**Computed density, volume per atom and band gap, crystals of space group I4_1/amd**

Calculations with BEEF-vdW in VASP gave the density, volume per atom and band gap shown below for 7 crystals of space group I4_1/amd. The mean atomic mass is given for reference. It comes from the formula, not from the calculations.

| crystal | density (g/cm³) | volume per atom (Å³) | mean atomic mass (u) | band gap (eV) |
|---|---|---|---|---|
| HfSiS4 | 4.39 | 21.121 | 56 | 1.75 |
| HfSiO4 | 6.81 | 10.993 | 45 | 5.35 |
| BiO2 | 7.25 | 18.399 | 80 | 0.00 |
| HfSiSe4 | 5.74 | 25.183 | 87 | 0.67 |
| TiO2 | 3.74 | 11.807 | 27 | 2.09 |
| LaSi2 | 4.98 | 21.703 | 65 | 0.00 |
| LaGa2 | 6.34 | 24.299 | 93 | 0.00 |

The 3 crystals that contain hafnium have a mean band gap of 2.59 eV. The others average 0.52 eV. The mean atomic mass and the band gap tend to move in opposite directions. Where the mean atomic mass is higher, the band gap is mostly smaller. The tendency does not hold for HfSiSe4 and LaSi2. Although HfSiSe4 has the higher mean atomic mass, 87 u against 65 u, its band gap of 0.67 eV is larger than the 0.00 eV of LaSi2.